Using VASP and r2SCAN+D3(BJ), the density, elastic constant C44, volume per atom and band gap were calculated for 14 crystals of three elements. The results are tabulated below.

| crystal | structure | density (g/cm³) | C44 (GPa) | volume per atom (Å³) | band gap (eV) |
|---|---|---|---|---|---|
| Hg2SeS | P-4m2 | 7.75 | 14.50 | 27.43 | 0.00 |
| GaInSb2 | P3m1 | 5.63 | 21.41 | 31.55 | 0.00 |
| TaMoS4 | P-6m2 | 6.01 | 11.97 | 18.67 | 0.00 |
| In2SbAs | P-4m2 | 5.65 | 31.80 | 31.34 | 0.00 |
| Ga2SbAs | P-4m2 | 5.50 | 46.68 | 25.37 | 0.31 |
| BiSbSe3 | R3m | 6.73 | 19.61 | 28.00 | 0.38 |
| MoTeS | P6_3mc | 6.69 | 20.94 | 21.14 | 0.59 |
| La2GeCl2 | R-3m | 4.58 | 8.83 | 30.58 | 0.59 |
| InGeTe3 | P-31m | 5.93 | 8.22 | 31.91 | 0.76 |
| InAlSb2 | P3m1 | 5.04 | 21.47 | 31.76 | 0.93 |
| Al2SbAs | P-4m2 | 4.05 | 48.55 | 25.72 | 1.05 |
| Mg2AsCl | P3m1 | 2.93 | 6.33 | 22.50 | 1.88 |
| K2GeF6 | P-3m1 | 3.58 | 15.95 | 13.67 | 7.10 |
| Rb2GeF6 | P-3m1 | 4.32 | 16.90 | 15.27 | 7.10 |

The elastic constant C44 and the band gap appear to be unrelated for the crystals considered here. For the 6 entries that contain antimony, the elastic constant C44 averages 31.59 GPa. The corresponding mean for the other entries is 12.96 GPa. The elastic constant C44 is highest for Al2SbAs and lowest for Mg2AsCl, with values of 48.55 GPa and 6.33 GPa respectively.